# Calculated net spin moment per atom and lattice parameter a for crystals of space group R-3

For 12 crystals of space group R-3, the net spin moment per atom and lattice parameter a given here were computed with PBE, using the unnamed plane-wave code. The mean atomic mass in the table is not a calculated result but follows directly from the chemical formula.

```
crystal	net moment per atom (μB)	a (Å)	mean atomic mass (u)
MnSnO3	0.00	5.41	44.3
CuSnO3	0.00	5.36	46.1
MgCoO3	0.20	4.94	26.2
NiPtF6	0.25	5.07	46.0
IrMo3O8	0.38	7.05	50.7
ZnFeC2O6	0.40	4.72	24.1
TiCoO3	0.60	5.06	31.0
VMnB2S6	0.60	5.79	32.0
VMnB2Se6	0.60	6.16	60.1
MnPtF6	0.62	5.37	45.5
VMnO3	0.80	5.02	30.8
HfFeO3	0.80	5.38	56.5
```

Plotted against each other, the mean atomic mass and the net spin moment per atom of these crystals scatter without a clear trend. Although CuSnO3 and MnPtF6 are almost equal in mean atomic mass (46.1 u and 45.5 u), they differ markedly in net spin moment per atom (0.00 μB and 0.62 μB). The calculations leave open whether all of these crystals can be prepared, and some of them exist only as computed structures.